### Films that contain antimony: computed band gap and mean nearest-neighbour distance

This table holds 15 films that contain antimony. Its columns give the band gap and mean nearest-neighbour distance. All values came from PBE calculations in VASP.

| crystal | crystal structure | film | band gap (eV) | mean nearest-neighbour distance (Å) |
|---|---|---|---|---|
| FeSb2(010) | – | 10 Å, Sb at the surface | 0.0 | 2.563 |
| InSb2(001) | – | 7 Å, Sb at the surface | 0.0 | 3.336 |
| Lu2YSb3(001) | – | 9 Å, Lu at the surface | 0.0 | 3.027 |
| PtSb2(001) | Pa-3 | 9.8 Å | 0.0 | 2.649 |
| Al2SnSb3(100) | – | 9 Å, Al at the surface | 0.0 | 3.037 |
| BaSb2(010) | C2/m | 7.7 Å | 0.0 | 3.132 |
| Ba3Cd2Sb4(010) | C2/m | 7.4 Å | 0.0 | 3.031 |
| Ba4BiSb(100) | I4mm | 8.0 Å | 0.0 | 3.578 |
| Al10Ga5Sb6As9(100) | – | 10 Å, Sb at the surface | 0.4 | 2.491 |
| Ga2SbP(11-20) | P3m1 | 6.2 Å | 0.4 | 2.440 |
| Sn2SbCl(11-20) | R-3m | 4.5 Å | 0.5 | 2.828 |
| Ga3SbAsP(100) | Imm2 | 8.2 Å | 0.6 | 2.460 |
| Al4SbAs2P(11-20) | P3m1 | 6.1 Å | 0.7 | 2.444 |
| Al3GaSb4(11-20) | R3m | 8.8 Å | 0.7 | 2.683 |
| AlIn2SbP2(010) | Imm2 | 4.3 Å | 0.9 | 2.488 |

The mean nearest-neighbour distance ranged from 2.440 Å for Ga2SbP(11-20) to 3.578 Å for Ba4BiSb(100). We saw a tendency in the table. Where the mean nearest-neighbour distance was larger, the band gap was mostly smaller. Al3GaSb4(11-20) went against this. Its mean nearest-neighbour distance was larger than that of Ga2SbP(11-20) (2.683 Å against 2.440 Å). Yet its band gap was larger: 0.7 eV against 0.4 eV. The mean nearest-neighbour distance was almost equal for Al10Ga5Sb6As9(100) (2.491 Å) and AlIn2SbP2(010) (2.488 Å). The band gap was not: 0.4 eV and 0.9 eV.